Crystals of three elements compared by minimum direct gaps

The table below gives the calculated minimum direct gaps of 10 crystals of three elements, obtained with LDA (VWN) in FLEUR MaX-R8.1. Relaxation of the structures had been done with rev-vdW-DF2 ahead of these runs. The mean atomic mass is not a calculated result but follows from the formula.

| crystal | mean atomic mass (u) | minimum direct gap (eV) |
|---|---|---|
| HfCdCl6 (R-3m) | 63.0 | 3.6 |
| Sr3SnI8 (P3m1) | 116.4 | 2.0 |
| ZnGeO2 (C2/m) | 42.5 | 1.3 |
| WMoSe4 (P-6m2) | 99.3 | 1.3 |
| WTeSe (P-3m1) | 130.1 | 1.3 |
| MgSnS2 (P4mm) | 51.8 | 1.1 |
| Ge2SeS (Pmn2_1) | 64.1 | 1.0 |
| Sc2Ge2O5 (P-3m1) | 35.0 | 1.0 |
| Ge3SnSe4 (Pm) | 81.6 | 0.7 |
| Sr2Bi2Se5 (P-3m1) | 109.8 | 0.5 |

At the top end, HfCdCl6 reaches a minimum direct gap of 3.6 eV, and at the bottom end Sr2Bi2Se5 has 0.5 eV. The values give no clear sign that minimum direct gap and mean atomic mass are connected in this set. The mean minimum direct gap is 1.0 eV for the 5 crystals that contain selenium and 1.8 eV for the others.